The table below lists the shear modulus and bulk modulus of 10 crystals that contain titanium, all calculated with PET-OMat-S in UPET 0.3.1.

```
crystal             shear modulus (GPa)  bulk modulus (GPa)
Ti3VWC5 (R3m)                       179                 269
MgTiO3 (R3c)                         74                 152
TiNbSiGe (Pmmn)                      56                 140
TiTaCrN3 (P3m1)                     113                 255
TiMnAl2O6 (R3)                       88                 184
TiCo4Ni3Si4 (Pm)                     63                 194
Ti7C2N5 (C2/m)                      177                 258
Ti3TaC2 (P6_3/mmc)                   57                 170
TiNb3N4 (R-3m)                       98                 275
TiNb3O8 (P2/m)                      102                 222
```

At the top of the range, the bulk modulus of TiNb3N4 is highest, at 275 GPa. At the bottom sits TiNbSiGe, with 140 GPa. As a rule, though not without exceptions, a crystal with a higher shear modulus in this table also has a higher bulk modulus. Compare TiTaCrN3 with TiNb3N4: the shear modulus is higher for TiTaCrN3 (113 GPa against 98 GPa), while the bulk modulus is lower (255 GPa against 275 GPa). The 3 crystals that contain nitrogen have a mean bulk modulus of 263 GPa, compared with 190 GPa for the rest.